# Crystals of four elements: formation energy, effective electron mass and effective hole mass

Below are 11 crystals of four elements. For each, the table gives formation energy, effective electron mass and effective hole mass as calculated with PBEsol in Quantum ESPRESSO 7.5.

```
crystal,structure,formation energy (eV/atom),electron mass (mₑ),hole mass (mₑ)
LaScAl2O6,R32,-3.2973,2.1,0.984
BaZrAl2O6,R32,-2.9733,1.1,1.034
Si4GeSnN8,Pm,-0.7620,0.4,1.190
Sc2AlGaN4,R3m,-1.3843,0.4,0.656
MgSiAsP,I2_12_12_1,-0.3473,0.3,0.280
GaIn2B3N6,Cm,-0.3253,0.3,0.599
Al2Ga2InP5,I-4m2,-0.4195,0.3,0.265
Y2ScGaN4,C2/m,-1.3828,0.3,0.481
Zn6CdHgS8,P3m1,-0.6942,0.2,0.445
MgCd3Se2S2,Cmm2,-0.7659,0.1,0.330
GaIn2BN4,P3m1,-0.0549,0.1,0.243
```

- GaIn2BN4 has the highest formation energy in the table, -0.0549 eV/atom. LaScAl2O6 has the lowest formation energy, -3.2973 eV/atom.
- Formation energy and effective electron mass tend to move in opposite directions. Where the formation energy is higher, the effective electron mass is mostly smaller.
- An example that breaks the trend is MgSiAsP, whose formation energy of -0.3473 eV/atom is higher than the -0.7659 eV/atom of MgCd3Se2S2, but whose effective electron mass of 0.3 mₑ is larger than the 0.1 mₑ of MgCd3Se2S2.
- GaIn2B3N6 against Zn6CdHgS8 is likewise an exception. Formation energy: -0.3253 eV/atom for GaIn2B3N6, -0.6942 eV/atom for Zn6CdHgS8. Effective electron mass: 0.3 mₑ for GaIn2B3N6, 0.2 mₑ for Zn6CdHgS8. So GaIn2B3N6 has the higher formation energy but the larger effective electron mass.
- The mean formation energy is -2.0186 eV/atom over the 4 crystals that contain aluminium. Over the others it is -0.6189 eV/atom.